For 9 single layers, effective electron mass and band gap were computed at the PBEsol+D3(BJ) level using GPAW and are summarized in the table. Input structures were relaxed with PBE+D3(BJ) in a separate step.

```
crystal       electron mass (mₑ)  band gap (eV)
Sb2Te2O                    0.777          0.927
TeO2                       0.463          2.482
ZnCd2Cl6                   0.449          3.939
SbAsI6                     0.385          2.036
InTe                       0.141          1.561
Bi2SeS2                    0.136          0.985
Bi2Sb4Te3Se6               0.102          0.838
CaBiS2F                    0.102          0.668
Bi2Sb4Te6Se3               0.100          0.788
```

The largest band gap is found for ZnCd2Cl6, the smallest band gap for CaBiS2F. The data show a general trend of effective electron mass rising with band gap. Compared with Sb2Te2O, SbAsI6 has a larger band gap (2.036 eV against 0.927 eV), while its effective electron mass is smaller (0.385 mₑ against 0.777 mₑ). Averaged over the 4 crystals that contain bismuth, the band gap is 0.820 eV. The other crystals average 2.189 eV.